Calculations with r2SCAN in VASP give the density of states near the Fermi level and distance to the site's neighbours for each of the 9 point defects in crystals that contain tin in the table.

\begin{tabular}{lrrrr}
\hline
crystal & crystal structure & defect & DOS within 0.4 eV of the Fermi level (states/eV per atom) & mean distance to neighbours (Å) \\
\hline
TaSn3Se8 & – & Sb-doped, sheet, cell of 24 atoms & 0.2 & 2.8121 \\
Si5Sn3 & P3m1 & B-doped, cell of 32 atoms & 0.1 & 2.2447 \\
AuSn & NiAs type & Pb-doped, cell of 32 atoms & 0.4 & 2.9760 \\
Zr3Sn & Pm-3n & 25\% Ge & 1.1 & 3.0499 \\
PtSn & NiAs type & 12.5\% Ag & 0.4 & 2.8108 \\
Si7Sn & P3m1 & P-doped, cell of 32 atoms & 0.1 & 2.3795 \\
CoCuSn2 & P-3m1 & 11.1\% Zn & 0.6 & 2.6959 \\
Si2GeSn & P3m1 & 11.1\% Mg & 0.1 & 2.5658 \\
HfSnSe2S2 & – & 12.5\% Cl, sheet & 0.1 & 2.8072 \\
\hline
\end{tabular}

The distance to the site's neighbours ranges from 2.2447 Å for B-doped Si5Sn3 to 3.0499 Å for Zr3Sn with 25% Ge. There is a general trend in the table. When the density of states near the Fermi level is higher, the distance to the site's neighbours is in most cases larger as well. Compare CoCuSn2 with 11.1% Zn with Sb-doped TaSn3Se8: the density of states near the Fermi level is higher for CoCuSn2 with 11.1% Zn (0.6 states/eV per atom) than for Sb-doped TaSn3Se8 (0.2 states/eV per atom), while the distance to the site's neighbours of CoCuSn2 with 11.1% Zn (2.6959 Å) is smaller than that of Sb-doped TaSn3Se8 (2.8121 Å). This is an exception to the tendency. Among the crystals, 3 contain silicon. Their mean distance to the site's neighbours is 2.3967 Å, while the other crystals have a mean of 2.8586 Å.